Using FLEUR MaX-R8.1 at the PBE level, we obtain the Fermi velocity and density of states near the Fermi level for 10 crystals of space group P4mm that contain ruthenium. The table below summarizes them. Before these calculations, we relax the crystal structures with PBEsol. The calculations do not produce the mean atomic mass. We obtain it from the formula.

| crystal | mean Fermi velocity (×10⁵ m/s) | mean atomic mass (u) | DOS within 0.2 eV of the Fermi level (states/eV per atom) |
|---|---|---|---|
| TaIrRuGe | 5.756 | 136.7 | 0.5 |
| ZnPdRuPb | 4.842 | 120.0 | 0.4 |
| TiVMnRu | 4.273 | 63.7 | 0.3 |
| IrRuGePb | 3.988 | 143.3 | 0.6 |
| CoPtRhRu | 3.586 | 114.5 | 1.2 |
| Nb2CuRu | 3.480 | 87.6 | 0.7 |
| NiIrRuGe | 3.023 | 106.2 | 1.0 |
| CoCuPtRu | 2.965 | 104.7 | 0.9 |
| Ti2CuRu | 2.758 | 65.1 | 0.9 |
| CoNiPtRu | 2.565 | 103.4 | 1.4 |

The table shows a general tendency for the density of states near the Fermi level to drop as the Fermi velocity grows. CoPtRhRu and CoCuPtRu depart from the trend. With a Fermi velocity of 3.586 ×10⁵ m/s, CoPtRhRu exceeds CoCuPtRu (2.965 ×10⁵ m/s), yet the density of states near the Fermi level of CoPtRhRu, 1.2 states/eV per atom, is higher than that of CoCuPtRu, 0.9 states/eV per atom. For the Fermi velocity, TaIrRuGe marks the upper end of the table at 5.756 ×10⁵ m/s, and CoNiPtRu marks the lower end at 2.565 ×10⁵ m/s.